Calculated mean nearest-neighbour distance, maximum zone-centre phonon frequency without LO shift and density for crystals of two elements

We calculated the mean nearest-neighbour distance, maximum zone-centre phonon frequency without LO shift and density of 11 crystals of two elements with revPBE, using VASP, and the results are collected in the table. The column for mean atomic mass is determined by the formula alone, not by the calculations.

| crystal | mean nearest-neighbour distance (Å) | max. phonon at Γ, no LO shift (cm⁻¹) | mean atomic mass (u) | density (g/cm³) |
|---|---|---|---|---|
| AlN (wurtzite) | 1.91 | 700.1 | 20 | 3.2 |
| ZrB2 (P6/mmm) | 2.08 | 761.5 | 38 | 6.0 |
| CuCl (wurtzite) | 2.37 | 228.5 | 49 | 3.9 |
| Si3Ge (P3m1) | 2.40 | 476.2 | 39 | 3.0 |
| Si2Ge (P3m1) | 2.41 | 468.3 | 43 | 3.3 |
| SiGe (P-3m1) | 2.43 | 460.3 | 50 | 3.7 |
| SiGe7 (Amm2) | 2.48 | 358.5 | 67 | 4.6 |
| RuGe (CsCl type) | 2.64 | 150.7 | 87 | 10.2 |
| TiMo (CsCl type) | 2.75 | 233.0 | 72 | 7.4 |
| TaMo (CsCl type) | 2.81 | 217.7 | 138 | 13.5 |
| LiMg (CsCl type) | 3.01 | 312.0 | 16 | 1.2 |

The mean atomic mass and the maximum zone-centre phonon frequency without LO shift tend to run against each other. Where the mean atomic mass is higher, the maximum zone-centre phonon frequency without LO shift is mostly lower. The tendency does not always hold. For Si3Ge the mean atomic mass is 39 u, for LiMg it is 16 u. The maximum zone-centre phonon frequency without LO shift of Si3Ge is 476.2 cm⁻¹, which is higher than the 312.0 cm⁻¹ of LiMg. A second exception concerns SiGe7 and CuCl. SiGe7 has the higher mean atomic mass, 67 u against 49 u, yet its maximum zone-centre phonon frequency without LO shift is higher than that of CuCl, 358.5 cm⁻¹ against 228.5 cm⁻¹. The highest maximum zone-centre phonon frequency without LO shift in the table belongs to ZrB2, at 761.5 cm⁻¹, and the lowest to RuGe, at 150.7 cm⁻¹.